**Crystals of space group Pa-3: calculated density and lattice parameter a**

Listed below are 8 crystals of space group Pa-3 together with their density and lattice parameter a, as calculated with PBE+D3(BJ) in GPAW.

```
crystal  density (g/cm³)   a (Å)
CuS2                 4.5  5.7408
SnS2                 4.8  6.3065
ZrSe2                5.8  6.5721
SnSe2                6.2  6.6804
RuS2                 6.3  5.5966
ZrTe2                6.6  7.0520
RhSe2                7.9  6.0251
PtS2                 8.7  5.8376
```

Of the crystals in the table, PtS2 has the highest density, at 8.7 g/cm³, and CuS2 the lowest, at 4.5 g/cm³. Knowing the density of a crystal here tells us little about its lattice parameter a, since the two do not appear to be related in any clear way.